Young's modulus, formation energy and longitudinal speed of sound for a set of crystals of space group R32

Calculated Young's modulus, formation energy and longitudinal speed of sound are given for 8 crystals of space group R32, using MACE-MPA-0 as implemented in MACE 0.3.16.

```
crystal	Young's modulus (GPa)	formation energy (eV/atom)	longitudinal speed of sound (km/s)
AlInSe3	51	-0.5826	4.027
AlGaSe3	62	-0.5708	4.354
PbGeO3	100	-1.3408	4.620
CdSnO3	127	-1.5478	5.388
ZrCdO3	96	-2.5356	5.407
Ta3C2N	266	-0.5007	5.616
PtRh5B6	260	-0.3664	6.304
AlIn3O6	193	-2.0368	6.431
```

The highest longitudinal speed of sound in the table belongs to AlIn3O6 (6.431 km/s), the lowest to AlInSe3 (4.027 km/s). In general, Young's modulus and longitudinal speed of sound rise together in this set. This does not hold for Ta3C2N and AlIn3O6: Ta3C2N has the higher Young's modulus (266 GPa against 193 GPa), but its longitudinal speed of sound is lower (5.616 km/s against 6.431 km/s).